Calculated ionisation energy, electron affinity and minimum direct gap for films that contain bromine

For 16 films that contain bromine, I give the ionisation energy, electron affinity and minimum direct gap below. These are calculated values, obtained with PBEsol as implemented in VASP.

| crystal | crystal structure | film | ionisation energy (eV) | electron affinity (eV) | minimum direct gap (eV) |
|---|---|---|---|---|---|
| Rb2Ag5Br7(110) | – | 14 Å, Rb at the surface | 1.97 | 1.12 | 1.027 |
| Li5BrCl4(010) | Immm | 7.7 Å | 6.13 | 1.29 | 4.842 |
| CsKBr2(11-20) | P-3m1 | 7.1 Å | 5.43 | 1.55 | 3.900 |
| Na3BrCl2(110) | I4/mmm | 8.6 Å | 6.52 | 1.86 | 4.717 |
| Na2BrCl(110) | P4/mmm | 14.4 Å | 6.53 | 1.97 | 4.563 |
| Cs2MgCdBr6(10-10) | P-3m1 | 19.7 Å | 5.83 | 2.52 | 3.308 |
| Na3LiAgBr2Cl3(100) | Imm2 | 6.0 Å | 4.93 | 3.57 | 1.383 |
| Ca2Si2As3Br3(010) | Cm | 6.2 Å | 5.33 | 3.97 | 1.412 |
| PbBr2(100) | rutile | 10.6 Å | 6.52 | 4.05 | 2.667 |
| AgBi2S3Br(010) | P2_1/m | 10.0 Å | 5.28 | 4.17 | 1.185 |
| Cd2AsBr(11-20) | P3m1 | 6.7 Å | 5.30 | 4.19 | 1.114 |
| NbSeBr(001) | F-43m | 10.3 Å | 4.60 | 4.41 | 0.257 |
| In2PBr(100) | Pmn2_1 | 4.1 Å | 5.23 | 4.42 | 0.808 |
| Si4Br(111) | – | 13 Å, H-capped, Br at the surface | 5.27 | 4.59 | 1.475 |
| Cs2PtBr6(110) | Fm-3m | 7.5 Å | 6.37 | 4.74 | 1.628 |
| GaAgBrN(11-20) | R3m | 6.7 Å | 5.75 | 4.87 | 0.975 |

- The minimum direct gap and the ionisation energy tend to rise together in this table.
- I note an exception in Si4Br(111) and GaAgBrN(11-20). The minimum direct gap is 1.475 eV for Si4Br(111) and 0.975 eV for GaAgBrN(11-20), and the ionisation energy is 5.27 eV and 5.75 eV, so the ionisation energy of Si4Br(111) is lower.
- A second exception: CsKBr2(11-20) has the larger minimum direct gap (3.900 eV against 1.628 eV for Cs2PtBr6(110)), yet its ionisation energy is lower (5.43 eV against 6.37 eV).
- Averaged over the 4 crystals that contain chlorine, the minimum direct gap is 3.876 eV, against 1.646 eV for the rest.